Below are the elastic constant C12, mean nearest-neighbour distance and shear modulus of 17 crystals that contain indium. None of these numbers are measured. They come from MACE-MPA-0 calculations done in MACE.

| crystal | C12 (GPa) | mean nearest-neighbour distance (Å) | shear modulus (GPa) |
|---|---|---|---|
| Y2AlInO6 (R3) | 138.99 | 2.0415 | 66.81 |
| MnInCo2 (Heusler) | 124.00 | 2.6079 | 65.67 |
| Ti4In2BO (P-3m1) | 90.65 | 2.3564 | 55.88 |
| Ga3InCd2O8 (R-3m) | 98.88 | 2.0690 | 48.30 |
| Sc4GaIn (P-6m2) | 54.84 | 2.9383 | 40.95 |
| GaInNi2Cu2 (P-6m2) | 149.25 | 2.4776 | 36.53 |
| AlGa4InAs6 (P3m1) | 48.31 | 2.5031 | 28.68 |
| InP (zinc blende) | 56.73 | 2.5891 | 28.54 |
| Li2InCu (F-43m) | 33.43 | 2.7486 | 27.01 |
| GaInSbN (P3m1) | 41.32 | 2.2061 | 19.99 |
| Cr4InAuSe8 (F-43m) | 57.73 | 2.5570 | 18.02 |
| In2Au (antifluorite) | 40.72 | 2.8992 | 16.58 |
| Mg14InSb (P-6m2) | 28.70 | 3.1606 | 15.37 |
| Li4GaIn2Sb (R-3m) | 21.88 | 2.8622 | 12.02 |
| Li4GaIn2As (R-3m) | 30.71 | 2.7652 | 11.67 |
| AgInTe2 (P-4m2) | 20.21 | 2.8197 | 10.41 |
| In5Ag (P4/mmm) | 31.46 | 3.1783 | 4.58 |

Of all the entries, GaInNi2Cu2 comes out with the highest elastic constant C12 (149.25 GPa) and AgInTe2 with the lowest (20.21 GPa). In most cases, a crystal whose shear modulus is higher also has an elastic constant C12 that is higher. An example that does not fit is Ti4In2BO against GaInNi2Cu2: 55.88 GPa against 36.53 GPa in shear modulus, but 90.65 GPa against 149.25 GPa in elastic constant C12, so the elastic constant C12 of Ti4In2BO is lower. Averaged over the 3 entries that contain oxygen, the elastic constant C12 is 109.51 GPa, compared with 52.81 GPa for the remaining ones.